The net spin moment per atom, formation energy and volume per atom of 13 crystals that contain vanadium were calculated with PBE in VASP and are gathered in the table that follows. Unlike the other columns, the mean atomic mass comes from the formula alone and not from the calculations.

| crystal | structure | mean atomic mass (u) | net moment per atom (μB) | formation energy (eV/atom) | volume per atom (Å³) |
|---|---|---|---|---|---|
| TiNbV2O8 | C2/m | 31 | 0.250 | -2.602 | 10.78 |
| Y6V6P17 | Fmm2 | 47 | 0.000 | -0.611 | 18.73 |
| VMn3Fe4Co4Si4 | P-43m | 49 | 0.875 | -0.433 | 11.06 |
| V3RhSi2Ge | Pnma | 55 | 0.000 | -0.381 | 14.04 |
| V3Ga2C | P4_132 | 51 | 0.000 | -0.376 | 12.27 |
| V2MoP12 | C2/c | 38 | 0.000 | -0.289 | 15.58 |
| V5AlGa3 | P6_3/mcm | 55 | 0.000 | -0.156 | 14.17 |
| V3Cu8Pd12P6 | Fm-3m | 73 | 0.075 | -0.152 | 14.54 |
| HfV6Al6 | P6/mmm | 50 | 0.000 | -0.148 | 15.79 |
| V8CrAlAu2 | Pmmm | 73 | 0.000 | -0.074 | 14.10 |
| Zr9V4Ni | P6_3/mmc | 77 | 0.000 | -0.044 | 19.54 |
| Mg2VIr5C2 | P4/mbm | 108 | 0.012 | 0.017 | 13.14 |
| V6ZnAg6 | R-3m | 78 | 0.000 | 0.477 | 16.85 |

Of the crystals in the table, V6ZnAg6 has the highest formation energy, at 0.477 eV/atom, and TiNbV2O8 has the lowest, at -2.602 eV/atom. There is a broad tendency for the mean atomic mass to follow the formation energy, so that a higher formation energy mostly comes with a higher mean atomic mass. Compare HfV6Al6 with V3RhSi2Ge. The former has the higher formation energy, -0.148 eV/atom against -0.381 eV/atom, but its mean atomic mass is lower, 50 u against 55 u.